Below, the band gap and lattice parameter a are listed for 9 crystals with the spinel structure that contain sulfur. These values were obtained from calculations with r2SCAN in the unnamed plane-wave code. The mean atomic mass in the table was not calculated but follows from the formula of each crystal.

```
crystal  band gap (eV)  mean atomic mass (u)   a (Å)
Y2CdS4           1.576                    60  11.249
In2HgS4          0.935                    80  10.942
MgIn2S4          2.207                    55  10.801
ZnIn2S4          1.879                    60  10.641
MnCr2S4          1.147                    41  10.129
ZnCr2S4          0.934                    43  10.003
Ti2CuS4          0.000                    41   9.976
Co2CuS4          0.000                    44   9.427
CoNi2S4          0.000                    44   9.328
```

A tendency can be seen for the band gap to be larger where the lattice parameter a is larger. An exception is seen with Y2CdS4 and MgIn2S4: Y2CdS4 has the larger lattice parameter a (11.249 Å against 10.801 Å), yet its band gap (1.576 eV) is smaller than that of MgIn2S4 (2.207 eV). A mean lattice parameter a of 10.795 Å is found for the 3 crystals that contain indium, compared with 10.019 Å for the rest.